Calculations with HSE06 in the unnamed plane-wave code give the shear modulus, Poisson's ratio, elastic constant C11 and formation energy shown here. The set holds 12 crystals of space group F-43m. These results say nothing about whether the crystals can all be made. Some are known only on paper.

```
crystal   shear modulus (GPa)  Poisson's ratio  C11 (GPa)  formation energy (eV/atom)
NbVMo2                  45.85           0.4113     399.75                      -0.079
TiNbMo2                 50.80           0.3897     333.29                      -0.024
Fe2PtSi                 65.09           0.3542     273.63                      -0.413
NbRuMo2                115.07           0.3165     458.27                      -0.070
NbWMo2                 117.94           0.3104     493.03                      -0.067
MnCoRhGe                76.60           0.2948     225.65                      -0.571
HfMnIrGe               108.86           0.2883     363.59                      -0.283
ZrMnIrGe               105.79           0.2877     351.09                      -0.273
TiMnIrGe               137.88           0.2620     413.42                      -0.407
HfTaAl4                 96.97           0.2194     288.04                      -0.368
HfTiAl4                101.56           0.1764     270.54                      -0.430
ZrHfAl4                102.83           0.1735     270.76                      -0.551
```

Of all the crystals here, TiNbMo2 has the highest formation energy. Its value is -0.024 eV/atom. The lowest formation energy is that of MnCoRhGe, -0.571 eV/atom. As a rule, a higher formation energy goes with a higher elastic constant C11. Some crystals may not follow it. TiNbMo2 goes against this. Its formation energy is higher than that of TiMnIrGe, -0.024 eV/atom against -0.407 eV/atom. Yet its elastic constant C11 is lower: 333.29 GPa against 413.42 GPa. Fe2PtSi and TiMnIrGe have nearly the same formation energy, -0.413 eV/atom and -0.407 eV/atom. Their elastic constant C11 differs clearly: 273.63 GPa against 413.42 GPa.